## Calculated minimum optical phonon frequency, band gap and maximum zone-centre phonon frequency without LO shift of crystals that contain oxygen

Calculated with PBE in VASP 6.6.1, the minimum optical phonon frequency, band gap and maximum zone-centre phonon frequency without LO shift of 9 crystals that contain oxygen are collected in the table below.

| crystal | min. optical phonon at Γ (cm⁻¹) | band gap (eV) | max. phonon at Γ, no LO shift (cm⁻¹) |
|---|---|---|---|
| Mg4ZnO5 (I4/m) | 184 | 3.1 | 512.1 |
| ScBO3 (R-3c) | 183 | 4.1 | 1191.0 |
| YBiO4 (I4_1/amd) | 35 | 0.8 | 660.2 |
| Sc2GeSnO7 (Cm) | 30 | 3.4 | 903.3 |
| Zr8O13 (R-3) | -78 | 0.8 | 710.2 |
| KCuO (half-Heusler) | -108 | 0.0 | 269.8 |
| Li2CO3 (C2/m) | -130 | 4.5 | 1447.1 |
| Sr2ZnMoO6 (Fm-3m) | -138 | 2.1 | 799.2 |
| YAlO3 (I4/mcm) | -175 | 3.7 | 768.1 |

The largest band gap in the table belongs to Li2CO3 (4.5 eV), the smallest to KCuO (0.0 eV). Where maximum zone-centre phonon frequency without LO shift is higher, band gap is usually larger too. Against the tendency, Zr8O13 shows a higher maximum zone-centre phonon frequency without LO shift than Mg4ZnO5 (710.2 cm⁻¹ vs. 512.1 cm⁻¹), while its band gap is smaller (0.8 eV vs. 3.1 eV). For band gaps, PBE usually underestimates the measured values. Negative entries in the phonon frequency table denote imaginary frequencies. Any such entry means the structure is not stable in this form.